Density of states near the Fermi level and work function for a set of films with (001) faces

The table lists density of states near the Fermi level and work function for 7 films with (001) faces. All values were obtained from LDA calculations in VASP. Prior to these calculations, the geometries were relaxed using PBEsol.

| crystal | crystal structure | film | DOS within 0.2 eV of the Fermi level (states/eV per atom) | work function (eV) |
|---|---|---|---|---|
| TiW(001) | P2_1/m | 20.5 Å | 1.3 | 3.7 |
| NiSi(001) | P2_13 | 8.9 Å | 0.3 | 5.0 |
| ReTe2(001) | – | 13 Å, Te at the surface | 0.6 | 4.8 |
| TiSi(001) | Pnma | 14.9 Å | 0.7 | 4.3 |
| RbFeS2(001) | C2/c | 7.2 Å | 0.7 | 4.7 |
| NbPSe(001) | Immm | 12.4 Å | 0.4 | 5.2 |
| WSiGe(001) | – | 12 Å, Ge at the surface | 0.4 | 5.1 |

Crystals with a larger work function tend to have a lower density of states near the Fermi level. An exception is NbPSe(001), whose work function of 5.2 eV exceeds that of NiSi(001) (5.0 eV), yet whose density of states near the Fermi level (0.4 states/eV per atom) is higher than that of NiSi(001) (0.3 states/eV per atom). The highest density of states near the Fermi level in the table belongs to TiW(001) (1.3 states/eV per atom), the lowest to NiSi(001) (0.3 states/eV per atom). Among the 3 crystals that contain silicon, the mean density of states near the Fermi level is 0.5 states/eV per atom. For all others it is 0.8 states/eV per atom.